## Calculated elastic constant C11 and Young's modulus of crystals of space group R-3m that contain sulfur

For this exercise I calculated the elastic constant C11 and Young's modulus of 8 crystals of space group R-3m that contain sulfur with SevenNet-0, running SevenNet 0.13.0, and collected the results in the table below. I did not calculate the mean atomic mass. It comes directly from the chemical formula.

| crystal | C11 (GPa) | Young's modulus (GPa) | mean atomic mass (u) |
|---|---|---|---|
| K2ZnS2O6 | 114.8 | 60 | 28 |
| Rb2Al2SO3 | 140.6 | 74 | 38 |
| Mg2SeS | 114.4 | 82 | 40 |
| Fe3Co3S8 | 156.9 | 91 | 43 |
| Rb2PbSeSO6 | 53.7 | 25 | 53 |
| Zr3HfS8 | 162.8 | 78 | 59 |
| Ni3SnPbS2 | 91.9 | 55 | 81 |
| Pb2SeS | 72.5 | 55 | 131 |

The highest elastic constant C11 in the table belongs to Zr3HfS8 (162.8 GPa), the lowest to Rb2PbSeSO6 (53.7 GPa). A higher Young's modulus tends to come with a higher elastic constant C11 here, although the pattern is not strict. Compare Mg2SeS with Rb2Al2SO3: with Young's modulus values of 82 GPa and 74 GPa, the Young's modulus of Mg2SeS is higher. Its elastic constant C11, however, is lower, at 114.4 GPa against 140.6 GPa.